## Summary: volume per atom and density of crystals of space group I4/mmm

Using UPET with PET-MAD-S 1.6, I calculated the volume per atom and density of 13 crystals of space group I4/mmm, and these are the values. Unlike the other columns, the mean atomic mass follows directly from the formula.

| crystal | mean atomic mass (u) | volume per atom (Å³) | density (g/cm³) |
|---|---|---|---|
| V2O5 | 26 | 15.2 | 2.838 |
| V2S5 | 37 | 28.7 | 2.165 |
| Cu2PdH2 | 47 | 8.7 | 8.997 |
| Ag2PdH2 | 65 | 11.6 | 9.317 |
| Co2Pt3Si10 | 66 | 14.5 | 7.509 |
| HfNi2Si2 | 70 | 13.3 | 8.803 |
| V2Se5 | 71 | 34.0 | 3.462 |
| Zn3Ru | 74 | 13.4 | 9.219 |
| Cu2Ru | 76 | 12.4 | 10.207 |
| Li2InPb | 84 | 20.8 | 6.713 |
| Hf4WN5 | 97 | 11.3 | 14.191 |
| BaRh2As2 | 99 | 21.5 | 7.620 |
| TaPd3 | 125 | 15.2 | 13.682 |

V2Se5 has the largest volume per atom in the table (34.0 Å³), and Cu2PdH2 has the smallest volume per atom (8.7 Å³). In general, where the volume per atom is larger, the density tends to be lower. Compared with Cu2PdH2, TaPd3 has a larger volume per atom (15.2 Å³ against 8.7 Å³) and still a density that is higher (13.682 g/cm³ against 8.997 g/cm³). Heavier atoms explain why TaPd3 is denser than Cu2PdH2. Its mean atomic mass of 125 u, against 47 u, more than makes up for its larger volume per atom. BaRh2As2 likewise does not follow the tendency when compared with V2O5. Its volume per atom is larger (21.5 Å³ versus 15.2 Å³), but its density is higher (7.620 g/cm³ versus 2.838 g/cm³). BaRh2As2 is denser than V2O5 even though it has the larger volume per atom. The reason is that its atoms are heavier on average, 99 u against 26 u.